Density and mean nearest-neighbour distance of crystals that contain oxygen

For 7 crystals that contain oxygen I calculated the density and mean nearest-neighbour distance with rigid-ion Morse, running the calculations in LAMMPS. The table lists the results. The mean atomic mass is not a result of the calculations. It follows directly from each formula.

| crystal | density (g/cm³) | mean atomic mass (u) | mean nearest-neighbour distance (Å) |
|---|---|---|---|
| CaSc2Si2O8 (P-3c1) | 2.7 | 24.17 | 1.725 |
| SiGeO4 (P-3m1) | 2.4 | 27.45 | 1.650 |
| MgZnGeO4 (C2/m) | 4.8 | 32.33 | 1.814 |
| Zr3TiO8 (P-43m) | 5.6 | 37.46 | 2.004 |
| SiGeSn2O8 (Cmmm) | 6.2 | 38.84 | 1.872 |
| BaMgMnO3 (Imm2) | 5.2 | 44.09 | 2.177 |
| Ba2MgGe2O7 (P-42_1m) | 4.6 | 46.35 | 1.895 |

I find the largest mean nearest-neighbour distance for BaMgMnO3 (2.177 Å) and the smallest mean nearest-neighbour distance for SiGeO4 (1.650 Å). As a rule, the mean nearest-neighbour distance is larger where the mean atomic mass is higher, though not in every case. This does not hold for SiGeO4 and CaSc2Si2O8: SiGeO4 has the higher mean atomic mass of the two, 27.45 u against 24.17 u, and still the smaller mean nearest-neighbour distance, 1.650 Å against 1.725 Å.